For 8 crystals that contain zinc the table gives density of states near the Fermi level and net spin moment per atom. The numbers were calculated with LDA, run in GPAW 26.7.0.

| crystal | structure | DOS within 0.2 eV of the Fermi level (states/eV per atom) | net moment per atom (μB) |
|---|---|---|---|
| ZnInCo4 | P-6m2 | 1.6 | 0.715 |
| ZnNiPd2 | Pmm2 | 0.9 | 0.072 |
| ZnFeO2 | P-6m2 | 0.7 | 1.005 |
| MnZn2Ni | P4/mmm | 0.7 | 0.625 |
| ZnCoO2 | P-6m2 | 0.6 | 0.724 |
| MnZn3Be3Co | P-4m2 | 0.5 | 0.201 |
| MnZn3 | Cu3Au type | 0.5 | 0.419 |
| MnZnO2 | P-6m2 | 0.3 | 1.202 |

Looking at density of states near the Fermi level, the range runs from 0.3 states/eV per atom for MnZnO2 up to 1.6 states/eV per atom for ZnInCo4. Plot net spin moment per atom against density of states near the Fermi level for this set and you get a scatter without an obvious trend. The 4 crystals that contain manganese have a mean density of states near the Fermi level of 0.5 states/eV per atom. For the others it is 0.9 states/eV per atom.